For this part of the report, 16 crystals of space group P-3m1 were calculated with PBE in Quantum ESPRESSO, and their effective hole mass and formation energy are given in the table. No calculation was needed for the mean atomic mass, as it was obtained from the formula of each crystal.

```
crystal	mean atomic mass (u)	hole mass (mₑ)	formation energy (eV/atom)
Cs2RbSn3I9	123	0.05	-1.065
BaCd2P2	85	0.16	-0.626
KLiCu2Te2	71	0.24	-0.547
CdPb2S3	104	0.29	-0.528
Y2InN3	56	0.46	-1.056
Y2GaH9	21	0.61	-0.048
Ga2InN3	49	0.63	0.165
RbAg3O2	74	0.77	-0.378
Lu2O3	80	0.77	-3.610
BaSr2Sn3O9	54	1.05	-2.122
Rb2ZrWCl6	66	1.07	-1.340
TiSiO4	23	1.17	-2.850
Ba2SrTi3O9	43	1.19	-3.103
Al2GaInO6	33	1.53	-2.274
LaLuAl2O6	46	1.79	-3.143
Ba3CaMn4O12	43	2.38	-2.228
```

Crystals with a larger effective hole mass tended to have a lower mean atomic mass. This did not hold for Rb2ZrWCl6 and Y2GaH9. The effective hole mass of Rb2ZrWCl6 was larger, 1.07 mₑ against 0.61 mₑ, yet its mean atomic mass was higher, 66 u against 21 u.